## Debye temperature, Poisson's ratio, volume per atom and longitudinal speed of sound of crystals of four elements

For 13 crystals of four elements, the table gives the Debye temperature, Poisson's ratio, volume per atom and longitudinal speed of sound as calculated with MACE-MPA-0 using MACE 0.3.16. Calculations of this kind do not show whether all of these crystals can be made, and some exist only on paper.

| crystal | structure | elastic Debye temperature (K) | Poisson's ratio | volume per atom (Å³) | longitudinal speed of sound (km/s) |
|---|---|---|---|---|---|
| Ta2Nb2AsP3 | Pm | 464.7 | 0.27 | 15.98 | 6.262 |
| Ga4SbAsP2 | Cm | 303.0 | 0.28 | 23.64 | 4.744 |
| Al2GaSb2As | Cm | 271.8 | 0.29 | 27.50 | 4.514 |
| MnFeNiPt | P4/mmm | 394.2 | 0.29 | 13.25 | 5.196 |
| NiPtSiGe | Pmc2_1 | 341.1 | 0.32 | 14.44 | 4.802 |
| Ta2Nb3CN4 | P3m1 | 549.5 | 0.33 | 11.07 | 7.216 |
| Al2SiSnO6 | R3 | 549.4 | 0.34 | 10.21 | 7.260 |
| ZnHgSeS | Pmm2 | 194.7 | 0.34 | 25.21 | 3.494 |
| Mg2Zn2CdO5 | R3m | 397.4 | 0.35 | 13.17 | 5.794 |
| PdPt3Si2Ge2 | Pm | 280.8 | 0.35 | 15.86 | 4.373 |
| ZnCd3SeS3 | Amm2 | 214.9 | 0.35 | 25.59 | 3.968 |
| MgZnCd2O4 | P-4m2 | 314.6 | 0.37 | 14.50 | 5.084 |
| CoNiRuSi6 | I4mm | 383.8 | 0.40 | 13.82 | 6.597 |

- The volume per atom ranges from 10.21 Å³ for Al2SiSnO6 to 27.50 Å³ for Al2GaSb2As.
- As a rule, the Debye temperature is lower where the volume per atom is larger, with some exceptions.
- Ta2Nb2AsP3 has a larger volume per atom than NiPtSiGe (15.98 Å³ against 14.44 Å³). Its Debye temperature, at 464.7 K, is nevertheless higher than the 341.1 K of NiPtSiGe.